### Films with (001) faces, calculated electron affinity and band gap

For 19 films with (001) faces, electron affinity and band gap were calculated with PBE using VASP 6.6.1. The results are listed below.

| crystal | crystal structure | film | electron affinity (eV) | band gap (eV) |
|---|---|---|---|---|
| MnMoO4(001) | P2/c | 5.0 Å | 4.4 | 1.48 |
| SiGe2(001) | Cmcm | 16.4 Å, H-capped | 4.0 | 0.27 |
| PbSe(001) | rock salt | 9.3 Å | 3.7 | 0.81 |
| Li2CO3(001) | C2/c | 8.7 Å | 1.0 | 5.01 |
| LuTaO4(001) | P2/c | 7.9 Å | 3.1 | 3.19 |
| PbF2(001) | Pnma | 15.7 Å | 2.1 | 4.35 |
| LaLuO3(001) | Pnma | 8.7 Å | 2.0 | 3.19 |
| Al2O3(001) | C2/m | 11.0 Å | 3.8 | 2.75 |
| PbS(001) | rock salt | 15.1 Å | 3.5 | 0.87 |
| LuScO3(001) | C2/m | 5.9 Å | 2.3 | 3.72 |
| Ti2Ge3O10(001) | – | 7 Å, Ti at the surface | 3.9 | 1.55 |
| MgO(001) | rock salt | 10.6 Å | 1.7 | 3.57 |
| MgF2(001) | rutile | 10.8 Å | 1.9 | 5.97 |
| Hf3Se2O4(001) | – | 8 Å, Se at the surface | 4.7 | 1.01 |
| Ge(001) | P4_32_12 | 7.1 Å, H-capped | 3.8 | 1.43 |
| ZrHfO4(001) | P2_1/c | 8.1 Å | 3.0 | 3.31 |
| TiO2(001) | Pbcn | 7.4 Å | 4.5 | 2.12 |
| NaGdO2(001) | I4_1/amd | 5.3 Å | 1.6 | 2.42 |
| GeSn(001) | Pmma | 6.3 Å, H-capped | 4.4 | 0.57 |

Of all entries, MgF2(001) shows the largest band gap and SiGe2(001) the smallest: 5.97 eV against 0.27 eV. The table shows a tendency for electron affinity to be smaller where band gap is larger. TiO2(001) and PbSe(001) run against this tendency. TiO2(001) has the larger band gap, 2.12 eV against 0.81 eV, yet its electron affinity is larger: 4.5 eV against 3.7 eV. The 4 entries that contain germanium have an average band gap of 0.95 eV, compared with 2.92 eV for all other entries.